This table covers 10 crystals of two elements. It gives their effective electron masses, calculated with mBJ. The program was VASP 6.6.1. A relaxation with PBE preceded these calculations. The mass column needs no calculation. The formula fixes it.

\begin{tabular}{lrr}
\hline
crystal & electron mass (mₑ) & mean atomic mass (u) \\
\hline
GeTe (R3m) & 0.2 & 100.1 \\
GaN (zinc blende) & 0.2 & 41.9 \\
AlAs (zinc blende) & 0.4 & 51.0 \\
Al2O3 (R-3) & 0.4 & 20.4 \\
GeO2 (P6\_222) & 0.5 & 34.9 \\
GeO2 (P3\_121) & 0.6 & 34.9 \\
GeO2 (P3\_221) & 0.6 & 34.9 \\
SiO2 (P6\_222) & 0.6 & 20.0 \\
CO2 (P6\_222) & 0.9 & 14.7 \\
NiF2 (rutile) & 2.9 & 32.2 \\
\hline
\end{tabular}

One element moves down its group in the series CO2 0.9 mₑ, SiO2 0.6 mₑ, GeO2 (P6_222) 0.5 mₑ. The effective electron mass decreases at every step. The mean atomic mass and the effective electron mass tend to move in opposite directions. A higher mean atomic mass usually comes with a smaller effective electron mass. Compare GeO2 (P3_121) and Al2O3. The mean atomic mass of GeO2 (P3_121) is higher: 34.9 u against 20.4 u. But its effective electron mass is larger: 0.6 mₑ against 0.4 mₑ.